The table covers 6 crystals that contain phosphorus. Its columns give the density, Fermi velocity, density of states near the Fermi level and minimum optical phonon frequency, as calculated with vdW-DF-C09 in SIESTA.

```
crystal,density (g/cm³),mean Fermi velocity (×10⁵ m/s),DOS within 0.2 eV of the Fermi level (states/eV per atom),min. optical phonon at Γ (cm⁻¹)
BSbP2 (P3m1),4.510,11.8,0.25,73
PdP2 (I4/mmm),6.220,5.4,0.52,-230
NbAgP2 (R-3m),6.503,3.6,0.37,-31
NbP (WC type),6.521,3.1,0.27,342
MoP (WC type),7.344,6.3,0.38,410
TaP (WC type),11.255,3.6,0.15,344
```

The lowest minimum optical phonon frequency is found for PdP2, with -230 cm⁻¹. The highest is found for MoP, with 410 cm⁻¹. The table shows a tendency. The higher the density, the higher the minimum optical phonon frequency, in most cases. The tendency does not hold for PdP2 and BSbP2. The density of PdP2 is higher: 6.220 g/cm³ against 4.510 g/cm³. But its minimum optical phonon frequency is lower: -230 cm⁻¹ against 73 cm⁻¹. A similar density does not mean a similar minimum optical phonon frequency. NbAgP2 and NbP have a density of 6.503 g/cm³ and 6.521 g/cm³, but a minimum optical phonon frequency of -31 cm⁻¹ and 342 cm⁻¹. Some frequencies in the table are negative. By convention, these are imaginary frequencies. Their presence shows that the structure is not stable in this form.